### A table of elastic constant C12, elastic constant C13 and Poisson's ratio for crystals that contain antimony

The table below lists the elastic constant C12, elastic constant C13 and Poisson's ratio of 10 crystals that contain antimony, all calculated with PBE in SIESTA.

<table>
<tr><th>crystal</th><th>C12 (GPa)</th><th>C13 (GPa)</th><th>Poisson's ratio</th></tr>
<tr><td>AlGa2Sb3 (I-4m2)</td><td>15.97</td><td>31.67</td><td>0.235</td></tr>
<tr><td>GaAlSb2 (P-4m2)</td><td>16.61</td><td>32.61</td><td>0.239</td></tr>
<tr><td>Al2GaSb3 (I-4m2)</td><td>17.26</td><td>33.36</td><td>0.242</td></tr>
<tr><td>AlIn2Sb3 (I-4m2)</td><td>18.06</td><td>30.27</td><td>0.269</td></tr>
<tr><td>Al2SbAs (P-4m2)</td><td>22.23</td><td>42.57</td><td>0.253</td></tr>
<tr><td>BaCd2Sb2 (P-3m1)</td><td>26.52</td><td>25.96</td><td>0.342</td></tr>
<tr><td>InAlSb2 (R3m)</td><td>27.11</td><td>22.68</td><td>0.264</td></tr>
<tr><td>GaAlSb2 (P3m1)</td><td>29.41</td><td>19.64</td><td>0.250</td></tr>
<tr><td>AlGa2SbP2 (P3m1)</td><td>45.08</td><td>29.20</td><td>0.261</td></tr>
<tr><td>LaPtSb (P-6m2)</td><td>124.99</td><td>44.04</td><td>0.361</td></tr>
</table>

The Poisson's ratio is highest for LaPtSb, at 0.361, and lowest for AlGa2Sb3, at 0.235. If we order the crystals by Poisson's ratio, the elastic constant C12 mostly increases along the list, so a higher Poisson's ratio tends to come with a higher elastic constant C12. A case that runs against it is AlIn2Sb3, whose Poisson's ratio of 0.269 exceeds the 0.250 of GaAlSb2 (P3m1), while its elastic constant C12 of 18.06 GPa is lower than the value for GaAlSb2 (P3m1), 29.41 GPa. Taking the 5 crystals that contain gallium as one group, we find a mean Poisson's ratio of 0.245, and for all other crystals 0.298.